This page gives calculated volume per atom, density and band gap for 6 crystals that contain zirconium. The calculations were done in Quantum ESPRESSO at the vdW-DF-cx level. The mean atomic mass column is taken from the formula rather than from the calculations.

<table>
<tr><th>crystal</th><th>structure</th><th>volume per atom (Å³)</th><th>density (g/cm³)</th><th>band gap (eV)</th><th>mean atomic mass (u)</th></tr>
<tr><td>ZrHgN2</td><td>R-3m</td><td>13.3</td><td>9.95</td><td>0.3</td><td>80.0</td></tr>
<tr><td>PbZrO3</td><td>Amm2</td><td>14.5</td><td>7.93</td><td>2.7</td><td>69.3</td></tr>
<tr><td>ZrAl</td><td>P4/mmm</td><td>18.9</td><td>5.21</td><td>0.0</td><td>59.1</td></tr>
<tr><td>ZrCdN2</td><td>R-3m</td><td>12.7</td><td>7.55</td><td>1.7</td><td>57.9</td></tr>
<tr><td>Zr3TiN4</td><td>Pm-3m</td><td>11.4</td><td>6.90</td><td>0.0</td><td>47.2</td></tr>
<tr><td>ZrTiN2</td><td>P4/mmm</td><td>10.8</td><td>6.43</td><td>0.0</td><td>41.8</td></tr>
</table>

On the whole, the band gap and the density go up together: a larger band gap tends to come with a higher density. PbZrO3 and ZrHgN2 do not follow this. The band gap of PbZrO3 is larger (2.7 eV versus 0.3 eV), but its density of 7.93 g/cm³ is lower than the 9.95 g/cm³ of ZrHgN2.